### Calculated lattice parameter a and bulk modulus for crystals of space group P31m that contain phosphorus

Here you will find calculated values of the lattice parameter a and bulk modulus for 10 crystals of space group P31m that contain phosphorus. The calculations were done with PET-OMat-S+D3(BJ) in UPET.

| crystal | a (Å) | bulk modulus (GPa) |
|---|---|---|
| Zn6P3Br2Cl | 6.880 | 35.30 |
| Ga3In3Sb5P | 7.608 | 47.39 |
| Al3Tl3Sb2AsP3 | 7.359 | 54.17 |
| Al3Tl3SbAs2P3 | 7.251 | 58.36 |
| Al3In3Sb2As3P | 7.341 | 58.46 |
| Al3In3SbAs3P2 | 7.189 | 63.29 |
| Ga3In3SbP5 | 7.057 | 66.49 |
| B6Sb5P | 6.223 | 112.19 |
| GaIn2B3P3N3 | 5.709 | 139.79 |
| B6SbP5 | 5.629 | 152.51 |

Crystals with a higher bulk modulus mostly have a smaller lattice parameter a, though not in every case. Not every pair follows the trend. Al3In3Sb2As3P, whose bulk modulus is higher than that of Zn6P3Br2Cl (58.46 GPa versus 35.30 GPa), has a lattice parameter a of 7.341 Å, which is larger than the 6.880 Å found for Zn6P3Br2Cl. If the table is split into the 3 crystals that contain boron and the rest, the mean bulk modulus is 134.83 GPa for the first group and 54.78 GPa for the second.